For 9 crystals of space group Pmmm, density and mean nearest-neighbour distance were calculated with MACE-MPA-0 using MACE 0.3.16. The results are given below. Mean atomic masses are derived from the formulas, not from the calculations.

```
crystal     mean atomic mass (u)  density (g/cm³)  mean nearest-neighbour distance (Å)
AuPd3Pt                    142.3            14.79                               2.7968
Ti2TaAl3                    59.6             6.08                               2.7931
AlCuRuW                     93.9            10.92                               2.6283
Co2NiIr                     92.2            12.73                               2.4992
BaSrZrPbO6                  61.9             6.60                               2.2887
Ti2CN                       30.4             5.12                               2.1228
Ba2ScCu3O7                  47.9             5.95                               2.0627
GeSn3O8                     46.4             6.49                               2.0202
Si2GeSnO8                   31.3             5.42                               1.8398
```

Of all entries, AuPd3Pt shows the largest mean nearest-neighbour distance (2.7968 Å) and Si2GeSnO8 the smallest (1.8398 Å). The data show a tendency for mean atomic mass to increase with mean nearest-neighbour distance: entries with a larger mean nearest-neighbour distance mostly have a higher mean atomic mass.

The tendency does not hold for Ti2TaAl3 compared with Co2NiIr. With mean nearest-neighbour distance values of 2.7931 Å and 2.4992 Å, their mean atomic masses are 59.6 u and 92.2 u, so the mean atomic mass of Ti2TaAl3 is lower. Ti2CN and GeSn3O8 also depart from the tendency. Ti2CN has the larger mean nearest-neighbour distance, 2.1228 Å compared with 2.0202 Å, but its mean atomic mass of 30.4 u is lower than the 46.4 u of GeSn3O8. With almost equal mean nearest-neighbour distance values, 2.7968 Å for AuPd3Pt and 2.7931 Å for Ti2TaAl3, the two differ clearly in mean atomic mass: 142.3 u against 59.6 u.